Here we compare 10 crystals that contain cadmium. We calculate their Young's modulus, elastic constant C44 and maximum zone-centre phonon frequency without LO shift with PBEsol, using VASP 6.6.1.

| crystal | Young's modulus (GPa) | C44 (GPa) | max. phonon at Γ, no LO shift (cm⁻¹) |
|---|---|---|---|
| K4CdP2 (R-3m) | 22.5 | 5.84 | 344.35 |
| AlCd2AgTe4 (I-42m) | 42.0 | 21.41 | 297.19 |
| BeCd2Te3 (P3m1) | 45.7 | 15.29 | 461.85 |
| YCd3 (Fm-3m) | 70.6 | 41.51 | 160.54 |
| ZnCd2HgS4 (P-4m2) | 53.9 | 28.48 | 298.31 |
| CdPdO2 (P4/mmm) | 88.1 | 10.37 | 604.91 |
| ZnAl4CdO8 (F-43m) | 215.4 | 112.65 | 815.18 |
| ZnCdTe2 (R3m) | 47.2 | 15.76 | 176.41 |
| Cd3Te2Se (P-3m1) | 65.4 | 31.83 | 135.73 |
| CdTiO3 (R3c) | 169.8 | 55.03 | 772.38 |

Of all entries, ZnAl4CdO8 shows the highest Young's modulus (215.4 GPa), while K4CdP2 shows the lowest Young's modulus (22.5 GPa). On the whole, the crystals with the higher Young's modulus also have the higher elastic constant C44. Compare CdPdO2 and AlCd2AgTe4. The Young's modulus of CdPdO2 is higher, 88.1 GPa against 42.0 GPa, but its elastic constant C44 is lower: 10.37 GPa against 21.41 GPa.